# Ionisation energy, electron affinity and minimum direct gap of films that contain carbon, a worked exercise

We begin with a table of 8 films that contain carbon, giving the ionisation energy, electron affinity and minimum direct gap of each as calculated with PBE in the program ABINIT 10.8.3.

```json
[
  {"crystal": "KCaCO3F(11-20)", "crystal structure": "P-6m2", "film": "12.9 Å", "ionisation energy (eV)": 5.73, "electron affinity (eV)": 1.77, "minimum direct gap (eV)": 3.958},
  {"crystal": "Al2CO(11-20)", "crystal structure": "P-6m2", "film": "6.9 Å", "ionisation energy (eV)": 5.21, "electron affinity (eV)": 2.96, "minimum direct gap (eV)": 2.456},
  {"crystal": "SiC(10-10)", "crystal structure": "wurtzite", "film": "10.7 Å, H-capped", "ionisation energy (eV)": 4.95, "electron affinity (eV)": 2.18, "minimum direct gap (eV)": 3.010},
  {"crystal": "SiSnC2(11-20)", "crystal structure": "R3m", "film": "5.0 Å", "ionisation energy (eV)": 4.79, "electron affinity (eV)": 4.60, "minimum direct gap (eV)": 0.183},
  {"crystal": "Al4C3(10-11)", "crystal structure": "R-3m", "film": "8.7 Å", "ionisation energy (eV)": 4.27, "electron affinity (eV)": 2.84, "minimum direct gap (eV)": 1.762},
  {"crystal": "ZrSiC2(10-10)", "crystal structure": "P6_3mc", "film": "8.8 Å", "ionisation energy (eV)": 4.21, "electron affinity (eV)": 3.74, "minimum direct gap (eV)": 0.558},
  {"crystal": "HfC(0001)", "crystal structure": "P6_3/mmc", "film": "7.0 Å", "ionisation energy (eV)": 4.02, "electron affinity (eV)": 3.24, "minimum direct gap (eV)": 0.912},
  {"crystal": "CaSc2CO2(100)", "crystal structure": "I4/mmm", "film": "3.9 Å", "ionisation energy (eV)": 2.39, "electron affinity (eV)": 1.85, "minimum direct gap (eV)": 0.534}
]
```

The minimum direct gap and the ionisation energy broadly rise together: the crystals with a larger minimum direct gap are, for the most part, those with a higher ionisation energy. This does not hold for every pair. Although the minimum direct gap of HfC(0001) (0.912 eV) is larger than that of SiSnC2(11-20) (0.183 eV), the ionisation energy of HfC(0001) is lower: 4.02 eV against 4.79 eV. The highest ionisation energy in the table belongs to KCaCO3F(11-20), at 5.73 eV, and the lowest to CaSc2CO2(100), at 2.39 eV.